**Calculated mean nearest-neighbour distance, density and maximum zone-centre phonon frequency without LO shift for crystals that contain silicon**

This table covers 18 crystals that contain silicon. It shows mean nearest-neighbour distance, density and maximum zone-centre phonon frequency without LO shift. These were computed with PET-OMat-S+D3(BJ), using UPET.

```json
[
  {"crystal": "HfPtSi", "structure": "half-Heusler", "mean nearest-neighbour distance (Å)": 2.615, "density (g/cm³)": 12.111, "max. phonon at Γ, no LO shift (cm⁻¹)": 269.2},
  {"crystal": "WMo2Si6", "structure": "C222", "mean nearest-neighbour distance (Å)": 2.535, "density (g/cm³)": 7.663, "max. phonon at Γ, no LO shift (cm⁻¹)": 437.0},
  {"crystal": "SiGeSnN4", "structure": "Cm", "mean nearest-neighbour distance (Å)": 1.904, "density (g/cm³)": 6.232, "max. phonon at Γ, no LO shift (cm⁻¹)": 813.7},
  {"crystal": "CdCu4HgSi2Se8", "structure": "Pm", "mean nearest-neighbour distance (Å)": 2.369, "density (g/cm³)": 5.877, "max. phonon at Γ, no LO shift (cm⁻¹)": 408.2},
  {"crystal": "Fe2Si3", "structure": "P-4c2", "mean nearest-neighbour distance (Å)": 2.198, "density (g/cm³)": 5.593, "max. phonon at Γ, no LO shift (cm⁻¹)": 527.8},
  {"crystal": "ZnCdCu4Si2Se8", "structure": "Pm", "mean nearest-neighbour distance (Å)": 2.351, "density (g/cm³)": 5.413, "max. phonon at Γ, no LO shift (cm⁻¹)": 416.6},
  {"crystal": "CdMoSiO6", "structure": "P312", "mean nearest-neighbour distance (Å)": 1.871, "density (g/cm³)": 5.384, "max. phonon at Γ, no LO shift (cm⁻¹)": 760.9},
  {"crystal": "ZrSiS", "structure": "P4/nmm", "mean nearest-neighbour distance (Å)": 2.588, "density (g/cm³)": 5.064, "max. phonon at Γ, no LO shift (cm⁻¹)": 352.1},
  {"crystal": "ScNbSi2", "structure": "Pmn2_1", "mean nearest-neighbour distance (Å)": 2.520, "density (g/cm³)": 5.029, "max. phonon at Γ, no LO shift (cm⁻¹)": 428.5},
  {"crystal": "Si3Ge6Sn5", "structure": "R3m", "mean nearest-neighbour distance (Å)": 2.522, "density (g/cm³)": 4.979, "max. phonon at Γ, no LO shift (cm⁻¹)": 368.6},
  {"crystal": "HfSi5N8", "structure": "I-4", "mean nearest-neighbour distance (Å)": 1.756, "density (g/cm³)": 4.877, "max. phonon at Γ, no LO shift (cm⁻¹)": 958.1},
  {"crystal": "Si2Ge3Sn", "structure": "Imm2", "mean nearest-neighbour distance (Å)": 2.432, "density (g/cm³)": 4.630, "max. phonon at Γ, no LO shift (cm⁻¹)": 397.8},
  {"crystal": "TiSiO4", "structure": "Cmmm", "mean nearest-neighbour distance (Å)": 1.828, "density (g/cm³)": 4.212, "max. phonon at Γ, no LO shift (cm⁻¹)": 851.1},
  {"crystal": "SiO2", "structure": "rutile", "mean nearest-neighbour distance (Å)": 1.768, "density (g/cm³)": 4.208, "max. phonon at Γ, no LO shift (cm⁻¹)": 922.5},
  {"crystal": "SiSe2", "structure": "P3_121", "mean nearest-neighbour distance (Å)": 2.303, "density (g/cm³)": 4.198, "max. phonon at Γ, no LO shift (cm⁻¹)": 432.0},
  {"crystal": "Sc2Si2O7", "structure": "C2/m", "mean nearest-neighbour distance (Å)": 1.717, "density (g/cm³)": 3.352, "max. phonon at Γ, no LO shift (cm⁻¹)": 1139.2},
  {"crystal": "SiC", "structure": "wurtzite", "mean nearest-neighbour distance (Å)": 1.879, "density (g/cm³)": 3.240, "max. phonon at Γ, no LO shift (cm⁻¹)": 834.2},
  {"crystal": "SiO2", "structure": "P3_121", "mean nearest-neighbour distance (Å)": 1.623, "density (g/cm³)": 2.630, "max. phonon at Γ, no LO shift (cm⁻¹)": 1129.0}
]
```

The maximum zone-centre phonon frequency without LO shift ranges from 269.2 cm⁻¹ for HfPtSi to 1139.2 cm⁻¹ for Sc2Si2O7. Mean nearest-neighbour distance and maximum zone-centre phonon frequency without LO shift tend to move in opposite directions. Where the mean nearest-neighbour distance is larger, the maximum zone-centre phonon frequency without LO shift is usually lower.

The tendency does not hold for WMo2Si6 and CdCu4HgSi2Se8. The mean nearest-neighbour distance is 2.535 Å for WMo2Si6 and 2.369 Å for CdCu4HgSi2Se8. The maximum zone-centre phonon frequency without LO shift is 437.0 cm⁻¹ for WMo2Si6 and 408.2 cm⁻¹ for CdCu4HgSi2Se8, so higher for WMo2Si6. 5 crystals here contain oxygen. Their mean maximum zone-centre phonon frequency without LO shift is 960.5 cm⁻¹. For the others, it is 511.1 cm⁻¹.